Below you will find 13 point defects in crystals that contain magnesium, together with their maximum gap near the Fermi level and maximum atomic spin moment. These numbers were calculated using Quantum ESPRESSO 7.5 and PBE.

```
crystal	crystal structure	defect	max. gap near the Fermi level (eV)	max. spin moment of an atom (μB)
MgZn2O3	Cm	Zn vacancy (site 2 of 4), cell of 35 atoms	1.7	0.26
MgZn5O6	R3	Cu-doped, cell of 24 atoms	0.4	0.57
Mg3Zn2O5	R-3m	Zn vacancy, cell of 39 atoms	2.8	0.19
MgTi2MnO6	R3	Sc-doped, cell of 40 atoms	1.1	3.71
Mg2TiGeO6	R3	In-doped, cell of 40 atoms	3.1	0.11
MgGa2O4	spinel	Ga vacancy, cell of 27 atoms	2.5	0.40
Mg2Zn3O5	R3m	6.67% N	0.8	0.52
MgCO3	R-3c	12.5% B	4.8	0.16
MgZn3O4	I222	N-doped, −1.5% biaxial strain in the (100) plane, cell of 32 atoms	0.9	0.43
MgTiB2O6	R-3	Al-doped, cell of 40 atoms	2.8	0.05
Mg2SiGeO6	R3	Ga-doped, cell of 40 atoms	4.3	0.10
MgZn2CdO4	Pm	Au-doped, cell of 32 atoms	0.5	0.19
Mg2ZnO3	P-3m1	Zn vacancy, cell of 23 atoms	3.3	0.22
```

Broadly speaking, where the maximum atomic spin moment is larger, the maximum gap near the Fermi level is smaller. Not every pair follows this. The maximum gap near the Fermi level of the Ga vacancy in MgGa2O4 (2.5 eV) is larger than that of Au-doped MgZn2CdO4 (0.5 eV), even though the Ga vacancy in MgGa2O4 has a larger maximum atomic spin moment, 0.40 μB against 0.19 μB. Splitting the table in two is useful here: the 3 crystals that contain titanium average 1.29 μB in maximum atomic spin moment, and the others average 0.30 μB.